For 19 crystals that contain potassium, the table gives the Debye temperature, bulk modulus and volume per atom. These are calculated values, obtained with PET-OMat-S in UPET 0.3.1.

| crystal | structure | elastic Debye temperature (K) | bulk modulus (GPa) | volume per atom (Å³) |
|---|---|---|---|---|
| KBaV2O6 | Fm-3m | 654.6 | 159.35 | 12.10 |
| KScTi2O6 | P4/mmm | 605.7 | 173.89 | 11.57 |
| K2MgCrF6 | I4/mmm | 440.1 | 58.18 | 14.41 |
| KMgP | P4/nmm | 352.6 | 29.49 | 25.40 |
| KMgAs | P4/nmm | 275.3 | 26.03 | 27.52 |
| KNa2Cl3 | Immm | 261.1 | 19.69 | 26.37 |
| Rb2KScF6 | Fm-3m | 260.1 | 31.66 | 19.33 |
| K2BiSbS4 | C2/m | 259.8 | 38.55 | 27.21 |
| CsK3Cl4 | R-3m | 189.6 | 14.73 | 35.23 |
| K4NiPdAs4 | C2/m | 188.1 | 18.68 | 28.30 |
| K2CdCl4 | I4/mmm | 184.6 | 20.10 | 31.41 |
| KMgBi | P4/nmm | 167.5 | 19.02 | 34.77 |
| K3BaSe2Cl | P4/mmm | 156.7 | 18.41 | 40.29 |
| K3BaSe2I | P4/mmm | 154.2 | 18.72 | 44.31 |
| KBi2 | cubic Laves | 131.6 | 30.19 | 36.82 |
| RbKSr6 | P-6m2 | 117.0 | 7.99 | 59.59 |
| CsK3Ag2Bi2 | Pm | 107.2 | 13.70 | 39.75 |
| K2ReI6 | Fm-3m | 82.7 | 10.67 | 42.39 |
| K2SnI6 | P2_1/c | 65.0 | 6.04 | 45.11 |

- Of all the crystals listed, KBaV2O6 has the highest Debye temperature (654.6 K) and K2SnI6 the lowest (65.0 K).
- On the whole, a larger volume per atom goes with a lower Debye temperature, but not in every case.
- One exception is K3BaSe2I, with a volume per atom of 44.31 Å³ and a Debye temperature of 154.2 K, compared with CsK3Ag2Bi2, with a volume per atom of 39.75 Å³ and a Debye temperature of 107.2 K. Its volume per atom is larger, but its Debye temperature is higher.
- The 3 crystals that contain iodine have a mean Debye temperature of 100.6 K, and the others one of 272.0 K.

Calculations of this kind do not show whether all of these crystals can be made. Some of them exist only on paper.